Using GPAW 26.7.0 with PBEsol, we calculated the density of states near the Fermi level and mean nearest-neighbour distance of 13 crystals of three elements. The table summarizes the values.

```
crystal      structure  DOS within 0.2 eV of the Fermi level (states/eV per atom)  mean nearest-neighbour distance (Å)
LiMgIn2          F-43m                                                      0.488                                3.046
Zr6TiTe2         P-62m                                                      0.808                                2.836
ZnAuAs    half-Heusler                                                      0.259                                2.650
Cu5PdSn2            Pm                                                      0.304                                2.623
LiGa2Ru        Heusler                                                      0.406                                2.596
Al4CuRh         P4/mmm                                                      0.454                                2.524
ZnCoTe2            R3m                                                      0.671                                2.502
CdSnP2            P3m1                                                      0.168                                2.501
AlGaCu            Pmmm                                                      0.327                                2.498
AlNi2Cu           Pmm2                                                      0.544                                2.474
CuSiP2           I-42d                                                      0.535                                2.249
NbVC            P2_1/m                                                      0.594                                2.075
W2S3O3            Cmmm                                                      0.292                                2.061
```

At the upper end of the mean nearest-neighbour distance values is LiMgIn2, with 3.046 Å. At the lower end is W2S3O3, with 2.061 Å. Knowing the density of states near the Fermi level of a crystal in this table says little about its mean nearest-neighbour distance.